**Crystals of space group R-3m that contain gallium: mean nearest-neighbour distance and band gap**

The mean nearest-neighbour distance and band gap tabulated here were calculated for 8 crystals of space group R-3m that contain gallium. The calculations used AM05 and were run in VASP. Of the quantities tabulated, only the mean atomic mass is obtained from the formula rather than calculated.

```
crystal     mean atomic mass (u)  mean nearest-neighbour distance (Å)  band gap (eV)
CaGa2                         60                                2.784          0.000
Li4GaIn2Bi                    67                                2.823          0.000
Li4GaIn2Sb                    56                                2.816          0.000
Li4GaIn2As                    50                                2.732          0.000
Sc4GaN5                       32                                2.205          0.252
GaIn4N5                       60                                2.270          0.338
Y3GaN4                        49                                2.336          0.600
Zn2GaIn3O8                    48                                2.044          1.458
```

There is a general tendency for the mean nearest-neighbour distance to be smaller where the band gap is larger, although the pattern is not strict. One departure from the trend involves Y3GaN4 and Sc4GaN5. The band gap is 0.600 eV for Y3GaN4 and 0.252 eV for Sc4GaN5, whereas the mean nearest-neighbour distance is 2.336 Å and 2.205 Å respectively, so the mean nearest-neighbour distance of Y3GaN4 is larger despite its larger band gap.